## Computed band gaps for crystals of space group R3m

Using VASP at the G0W0@PBE level, we calculated the band gaps of 7 crystals of space group R3m. The table summarizes the results. The crystal structures were relaxed beforehand with rev-vdW-DF2. Unlike the other columns, the mean atomic mass comes directly from the formula, not from the calculations.

```
crystal   mean atomic mass (u)  band gap (eV)
BN                          12          5.686
AlGaO3                      29          3.856
ScInAsCl                    68          2.169
HgSnS2                      96          0.796
GeTe                       100          0.676
WTeS                       114          0.901
HgPbS2                     118          1.208
```

The largest band gap belongs to BN (5.686 eV), the smallest to GeTe (0.676 eV). A higher mean atomic mass mostly goes with a smaller band gap.

HgPbS2 departs from this trend: its mean atomic mass of 118 u exceeds the 96 u of HgSnS2, yet its band gap of 1.208 eV is larger than the 0.796 eV of HgSnS2. A mean band gap of 0.968 eV is found for the 3 crystals that contain sulfur, against 3.097 eV for all others.